Minimum optical phonon frequency, volume per atom and band gap of crystals of two elements

Using GPAW 26.7.0, the minimum optical phonon frequency, volume per atom and band gap of the 15 crystals of two elements collected in this table were computed with PBEsol+D3(BJ).

```
crystal,min. optical phonon at Γ (cm⁻¹),volume per atom (Å³),band gap (eV)
LiGa (Fd-3m),190.8,14.05,0.0
MgB2 (P6/mmm),361.4,9.21,0.0
SrGa2 (P6/mmm),73.6,24.24,0.0
GeO2 (rutile),135.3,9.38,1.6
LiZn (Fd-3m),167.3,13.10,0.0
GaSe (P-6m2),25.9,23.12,0.8
Al2Cu (antifluorite),281.5,15.21,0.0
LiGa3 (Cu3Au type),105.8,15.36,0.0
GaS (P6_3/mmc),28.4,20.62,1.3
LiAl3 (Cu3Au type),228.6,15.45,0.0
LiCd (Fd-3m),135.9,16.83,0.0
Cu2O (Pn-3m),59.3,12.45,0.6
Li3N (P6_3/mmc),247.1,8.13,1.2
BN (wurtzite),469.6,5.81,4.9
CdSe (wurtzite),29.3,27.17,0.6
```

There is a general tendency for the volume per atom to be smaller where the minimum optical phonon frequency is higher. One deviation concerns LiAl3 and Cu2O, where the minimum optical phonon frequency is higher for LiAl3 (228.6 cm⁻¹, compared with 59.3 cm⁻¹ for Cu2O) but the volume per atom of LiAl3 (15.45 Å³) is larger than that of Cu2O (12.45 Å³).